Results for films that contain zirconium: ionisation energy, electron affinity and band gap

Each of the 8 films that contain zirconium in the table was calculated with WC in SIESTA, and the rows give the resulting ionisation energy, electron affinity and band gap. The structures used here had been relaxed beforehand with a different method, PBEsol.

| crystal | crystal structure | film | ionisation energy (eV) | electron affinity (eV) | band gap (eV) |
|---|---|---|---|---|---|
| ZrTiO4(010) | Pc | 9.9 Å | 7.466 | 3.90 | 3.563 |
| ZrO2(001) | – | 8 Å, O at the surface | 7.017 | 3.21 | 3.808 |
| Zr3S2O4(001) | – | 8 Å, S at the surface | 6.586 | 5.19 | 1.392 |
| ZrHgS3(11-20) | R-3c | 6.6 Å | 5.916 | 5.24 | 0.681 |
| Zr3Se2O4(001) | – | 8 Å, Se at the surface | 5.912 | 5.14 | 0.767 |
| ZrHfO4(110) | I4_1/a | 5.4 Å | 5.110 | 2.26 | 2.846 |
| Zr2N2O(001) | Pnma | 16.8 Å | 4.771 | 3.99 | 0.778 |
| ZrPtGe(110) | half-Heusler | 10.8 Å | 3.690 | 3.53 | 0.161 |

The band gap spans from 0.161 eV for ZrPtGe(110) to 3.808 eV for ZrO2(001). As a rule, where the band gap is larger, the ionisation energy is higher too. The band gap of ZrHfO4(110) is larger than that of ZrHgS3(11-20), 2.846 eV compared with 0.681 eV, and still its ionisation energy is lower: 5.110 eV for ZrHfO4(110), 5.916 eV for ZrHgS3(11-20).